## Transverse speed of sound, shear modulus, volume per atom and formation energy for a set of crystals that contain tellurium

Each row gives transverse speed of sound, shear modulus, volume per atom and formation energy for one of 13 crystals that contain tellurium. The values come from PBE calculations in VASP.

| crystal | transverse speed of sound (km/s) | shear modulus (GPa) | volume per atom (Å³) | formation energy (eV/atom) |
|---|---|---|---|---|
| Hg2TeS (R-3m) | 1.2 | 13.1 | 25.336 | 0.0488 |
| SnPbTe2 (P4/mmm) | 1.9 | 25.8 | 34.233 | -0.3444 |
| Zn4TeSeS2 (P-4m2) | 2.4 | 28.1 | 23.204 | -0.6530 |
| Cd4TeSe2S (P3m1) | 1.6 | 14.0 | 30.392 | -0.5600 |
| Ba4TeSe3 (Pm-3m) | 2.0 | 19.8 | 38.820 | -1.9902 |
| Ge4Te3S (Pm-3m) | 2.7 | 41.9 | 25.628 | -0.0388 |
| ZnCd2Te3 (Cm) | 1.7 | 15.5 | 33.929 | -0.4454 |
| Pb4TeSeS2 (P2/m) | 1.9 | 27.0 | 29.821 | -0.4961 |
| EuTe (rock salt) | 1.9 | 23.6 | 34.658 | -1.6940 |
| SnTeO4 (Cmmm) | 3.2 | 64.8 | 13.756 | -1.1984 |
| Pb4TeS3 (Pm-3m) | 1.9 | 27.4 | 29.331 | -0.4443 |
| CdPbTeSe (R3m) | 1.6 | 18.7 | 29.254 | -0.4181 |
| K3NaTe2 (P-4m2) | 1.4 | 5.3 | 43.246 | -0.9799 |

SnTeO4 and K3NaTe2 mark the two ends of the shear modulus range. The value is 64.8 GPa for SnTeO4 and 5.3 GPa for K3NaTe2. In most cases, the crystal with the higher shear modulus also has the higher transverse speed of sound. The tendency does not hold for Pb4TeSeS2 and Ba4TeSe3. Here Pb4TeSeS2 has the higher shear modulus, 27.0 GPa against 19.8 GPa, but a lower transverse speed of sound, 1.9 km/s against 2.0 km/s.